Computed elastic constant C33, maximum zone-centre phonon frequency without LO shift and elastic constant C11 of crystals of space group R-3m

This table lists the elastic constant C33, maximum zone-centre phonon frequency without LO shift and elastic constant C11 of 15 crystals of space group R-3m, as calculated with PET-OMat-S in UPET 0.3.1. Unlike the other columns, the mean atomic mass comes directly from the formula.

| crystal | C33 (GPa) | max. phonon at Γ, no LO shift (cm⁻¹) | mean atomic mass (u) | C11 (GPa) |
|---|---|---|---|---|
| HgPbTe2 | 51.12 | 100.77 | 166 | 49.6 |
| MnIn2FeCu4 | 193.13 | 193.12 | 74 | 166.5 |
| Mn2GaInNi4 | 247.81 | 238.08 | 66 | 244.3 |
| TiCu | 214.80 | 242.88 | 56 | 134.7 |
| Ni2Cu2Ir | 317.83 | 265.81 | 87 | 346.2 |
| KAsS2 | 83.03 | 269.48 | 45 | 91.7 |
| Rb2Na2PCl | 13.59 | 275.55 | 47 | 16.9 |
| Al2Cu3Ir3 | 350.87 | 317.69 | 103 | 206.8 |
| NiRu3Si8 | 239.20 | 335.93 | 49 | 180.4 |
| NbVSi2 | 183.24 | 369.58 | 50 | 226.1 |
| FeCuSi4 | 161.41 | 372.60 | 39 | 193.6 |
| Co4NiSi10 | 265.98 | 378.68 | 38 | 263.8 |
| AlCo4Ni2Pt | 351.27 | 388.66 | 72 | 309.7 |
| TiPtN2 | 260.76 | 435.88 | 68 | 283.8 |
| Cs2ZrNi3F12 | 68.33 | 579.18 | 42 | 85.1 |

Elastic constant C11 ranges from 16.9 GPa for Rb2Na2PCl to 346.2 GPa for Ni2Cu2Ir. In most cases, the crystals whose elastic constant C33 is higher also have a higher elastic constant C11. Compared with FeCuSi4, TiCu has the higher elastic constant C33 (214.80 GPa against 161.41 GPa), yet its elastic constant C11, at 134.7 GPa against 193.6 GPa, is lower.